**Computed formation energies of crystals that contain cadmium**

Using SIESTA with PBE+D3, we calculated the formation energies of 10 crystals that contain cadmium, and the results are collected in the table. Only the formula is needed for the mean atomic mass, so it is not a result of the calculations.

| crystal | structure | formation energy (eV/atom) | mean atomic mass (u) |
|---|---|---|---|
| Cd5Pb3Te8 | Cm | -0.33 | 137.8 |
| Mg2CdHg3Te6 | C2 | -0.41 | 127.4 |
| CdHgTeS | R3m | -0.33 | 118.2 |
| Cd5Te4Se | R3m | -0.39 | 115.1 |
| Cd2TeSe | C222 | -0.47 | 107.8 |
| Cd5SnSe4S2 | P3m1 | -0.58 | 88.4 |
| ZnCdSe2 | P-4m2 | -0.59 | 83.9 |
| Cd2Bi2BrClO4 | Pm | -1.22 | 82.2 |
| Ba3CdF8 | Pm-3m | -3.64 | 56.4 |
| Cd4SiSnO8 | P2/m | -1.68 | 51.7 |

Of the entries, 5 contain tellurium. Their mean formation energy is -0.39 eV/atom, against -1.54 eV/atom for the remainder. As a rule, though not always, the entries with a higher mean atomic mass also show a higher formation energy. For Mg2CdHg3Te6 (mean atomic mass 127.4 u, formation energy -0.41 eV/atom) and CdHgTeS (mean atomic mass 118.2 u, formation energy -0.33 eV/atom), the tendency fails: the higher mean atomic mass belongs to Mg2CdHg3Te6, yet its formation energy is lower.